### Band gap, surface energy, electron affinity and ionisation energy computed for films that contain fluorine

The following table reports the band gap, surface energy, electron affinity and ionisation energy of 14 films that contain fluorine. All values were computed at the r2SCAN level with VASP.

| crystal | crystal structure | film | band gap (eV) | surface energy (J/m²) | electron affinity (eV) | ionisation energy (eV) |
|---|---|---|---|---|---|---|
| CaZnBiF(100) | P4/nmm | 4.2 Å | 0.4 | 0.409 | 2.71 | 3.16 |
| RbSbF6(11-20) | R-3 | 7.7 Å | 6.3 | 0.133 | 3.94 | 10.23 |
| Cs2PtF6(110) | Fm-3m | 9.5 Å | 2.9 | 0.171 | 4.05 | 6.95 |
| SrAgSF(100) | P4/nmm | 6.1 Å | 1.0 | 0.877 | 2.74 | 3.69 |
| RbSrCO3F(11-20) | P-6m2 | 10.5 Å | 4.3 | 0.506 | 1.23 | 5.54 |
| MgF2(001) | Pa-3 | 7.4 Å | 6.5 | 0.995 | 2.07 | 8.57 |
| Cs2PtH3F3(110) | Fmm2 | 12.4 Å | 2.9 | 0.174 | 2.84 | 5.74 |
| Cs2SiF6(110) | Fm-3m | 6.3 Å | 7.4 | 0.179 | 0.69 | 8.12 |
| Cs3AlF6(110) | Fm-3m | 13.0 Å | 5.9 | 0.282 | 0.89 | 6.78 |
| CaClF(11-20) | P6_3/mmc | 7.9 Å | 6.2 | 0.588 | 1.18 | 7.35 |
| CaF2(010) | Pmc2_1 | 12.5 Å | 6.4 | 0.788 | 1.85 | 8.29 |
| SrBrF(100) | P4/nmm | 10.4 Å | 4.9 | 0.532 | 1.13 | 6.06 |
| Cs2YAgF6(110) | Fm-3m | 13.3 Å | 3.1 | 0.324 | 2.87 | 5.93 |
| AgHF2(11-20) | R-3m | 7.4 Å | 2.3 | 0.242 | 3.93 | 6.26 |

The band gap tends to be larger where the ionisation energy is higher, although the trend is not strict. An exception is AgHF2(11-20): its ionisation energy (6.26 eV) is higher than that of RbSrCO3F(11-20) (5.54 eV), yet its band gap (2.3 eV) is smaller than that of RbSrCO3F(11-20) (4.3 eV). For the 3 crystals that contain silver, the mean band gap amounts to 2.1 eV. The remaining crystals average 4.9 eV.